The table lists volume per atom and band gap for 13 crystals that contain zinc, all calculated with r2SCAN in the unnamed plane-wave code.

```
crystal     structure  volume per atom (Å³)  band gap (eV)
Cu2ZnSnS4         I-4                  19.8           0.47
ScZnTlO4          R3m                  13.2           1.33
Zn2CdSb2        P-3m1                  24.1           0.00
CdZnS2          I-42d                  22.3           1.98
Zn2Cd4Te5S         P1                  31.0           1.18
ZnBe2CdSe4         Cm                  21.1           2.41
ZnCO3            R-3c                   9.3           4.41
ZnAl2SiAs4      I-42m                  22.2           1.64
ZnO            P6_3mc                  11.8           1.16
ZnSnN2             Pm                  13.6           0.00
ZnGaCuS3           Cm                  19.0           0.95
ZnCd2Te3         P3m1                  33.0           1.17
Mg2ZnSe2S       I-4m2                  23.9           2.75
```

- For Zn2CdSb2 and Mg2ZnSe2S the volume per atom is almost equal (24.1 Å³, 23.9 Å³), while the band gap is 0.00 eV for the first and 2.75 eV for the second.
- The band gap does not follow the volume per atom in any obvious way across these crystals.
- The 3 crystals that contain oxygen have a mean band gap of 2.30 eV, the others one of 1.25 eV.